### Table of density and volume per atom for crystals that contain iridium

We calculate the density and volume per atom of 6 crystals that contain iridium. We use PET-OMAD-S and run the calculations in UPET. The table below shows the results. The formula fixes the mean atomic mass. The calculations do not produce it.

```
crystal            density (g/cm³)  volume per atom (Å³)  mean atomic mass (u)
InIr (CsCl type)              15.4                16.579                153.52
PtIrGe2 (Pmc2_1)              14.1                15.725                133.14
HfTaIr6 (Fm-3m)               21.2                14.829                189.09
RhIr (P4/nmm)                 17.8                13.776                147.56
GaCu2Ir (Heusler)             12.7                12.723                 97.26
CoNi5Ir2Si8 (Pm)               8.0                12.440                 60.09
```

The volume per atom of InIr is 16.579 Å³. This is the largest value here. The smallest value belongs to CoNi5Ir2Si8, at 12.440 Å³. The table shows a trend. The volume per atom is usually larger in crystals whose mean atomic mass is higher. An exception is HfTaIr6 against InIr: HfTaIr6 has the higher mean atomic mass of the two (189.09 u against 153.52 u), yet its volume per atom of 14.829 Å³ is smaller than that of InIr (16.579 Å³).